### Computed distance to the site's neighbours and change in volume per atom of point defects in crystals that contain selenium

Using PET-MAD-S 1.6+D3(BJ) in UPET 0.3.1, we computed the distance to the site's neighbours and change in volume per atom of 19 point defects in crystals that contain selenium. The table summarizes these results.

| crystal | crystal structure | defect | mean distance to neighbours (Å) | change in volume (%) |
|---|---|---|---|---|
| Bi2Te2Se | P2/m | 12.5% I | 3.34 | 1.4 |
| Sn3Se4S2 | Cm | I-doped, cell of 27 atoms | 3.04 | 3.8 |
| Mo2TeSe2S | P3m1 | Bi-doped, +1.6% biaxial strain in the (0001) plane, cell of 24 atoms | 2.87 | 0.6 |
| Mo4Te3Se2S3 | Cm | 16.7% I | 2.79 | 0.5 |
| Cd4Se3S | P-43m | Te-doped, cell of 32 atoms | 2.79 | 2.0 |
| ZnSe | I-4m2 | I-doped, −1% biaxial strain in the (001) plane, cell of 32 atoms | 2.75 | 1.4 |
| Mo4Te3Se5 | P3m1 | Sb-doped, cell of 36 atoms | 2.74 | 0.8 |
| W4TeSe6S | P3m1 | I-doped, cell of 48 atoms | 2.73 | 0.1 |
| HfSnSeS3 | P3m1 | Cl-doped, cell of 24 atoms | 2.66 | −1.0 |
| Ga2SeS | P3m1 | Br-doped, cell of 32 atoms | 2.61 | 1.1 |
| W2SeS3 | P-3m1 | 16.7% As | 2.60 | 2.3 |
| Ga3InSe3S | P3m1 | Cd-doped, cell of 32 atoms | 2.59 | −0.6 |
| Sb2Se3 | Pnma | P-doped, cell of 40 atoms | 2.59 | −0.8 |
| Mo4Se5S3 | P3m1 | As-doped, cell of 36 atoms | 2.56 | 0.3 |
| CdSe | wurtzite | Ga-doped, cell of 36 atoms | 2.45 | −1.0 |
| GeSeS | P3m1 | P-doped, cell of 27 atoms | 2.38 | −0.5 |
| CdHgSeS | R3m | Al-doped, −3% biaxial strain in the (0001) plane, cell of 28 atoms | 2.31 | −1.1 |
| AlAsSe2S2 | P-4 | Ge-doped, cell of 24 atoms | 2.29 | −0.8 |
| W2Se3S | P3m1 | N-doped, cell of 24 atoms | 2.03 | −1.0 |

- We observe a positive trend between the distance to the site's neighbours and the change in volume per atom. Exceptions may occur.
- The trend does not hold for Mo4Te3Se2S3 with 16.7% I and W2SeS3 with 16.7% As. Mo4Te3Se2S3 with 16.7% I has a distance to the site's neighbours of 2.79 Å, which is larger than the 2.60 Å of W2SeS3 with 16.7% As. Its change in volume per atom of 0.5 % is still smaller than the 2.3 % of W2SeS3 with 16.7% As.
- Cl-doped HfSnSeS3 and As-doped Mo4Se5S3 form one more exception. The larger distance to the site's neighbours belongs to Cl-doped HfSnSeS3 (2.66 Å, compared with 2.56 Å for As-doped Mo4Se5S3). The change in volume per atom of Cl-doped HfSnSeS3, at −1.0 %, is smaller than the 0.3 % found for As-doped Mo4Se5S3.
- A similar distance to the site's neighbours does not imply a similar change in volume per atom here. W2SeS3 with 16.7% As and Cd-doped Ga3InSe3S have distances to the site's neighbours of 2.60 Å and 2.59 Å but changes in volume per atom of 2.3 % and −0.6 %.
- The change in volume per atom spans from −1.1 % for Al-doped CdHgSeS to 3.8 % for I-doped Sn3Se4S2.